8 crystals that contain tin listed. Their band gaps were calculated with PBEsol+D3(BJ), run in GPAW. Structures were relaxed beforehand with a different method, PBE+D3(BJ). The mean atomic mass column comes from the formula, not from the calculations.

| crystal | mean atomic mass (u) | band gap (eV) |
|---|---|---|
| Sn3PbI8 (P-3m1) | 132 | 1.7 |
| SnI2 (CdI2 type) | 124 | 1.6 |
| SnPbSbP (R3m) | 120 | 0.3 |
| SnSeS (P6_3mc) | 77 | 0.5 |
| SnSeS (P3m1) | 77 | 0.7 |
| SnS2 (Imma) | 61 | 0.0 |
| SnS2 (P6_3/mmc) | 61 | 0.0 |
| CuSnO2 (P4/nmm) | 54 | 0.0 |

Split the table. The 4 crystals that contain sulfur have a mean band gap of 0.3 eV. The remaining ones have 0.9 eV. Sorting by band gap roughly sorts by mean atomic mass too. A larger band gap mostly goes with a higher mean atomic mass. SnSeS (P3m1) is an exception with respect to SnPbSbP. Its band gap is larger (0.7 eV against 0.3 eV), but its mean atomic mass is lower (77 u against 120 u).

With PBEsol+D3(BJ), calculated band gaps usually fall below measured ones.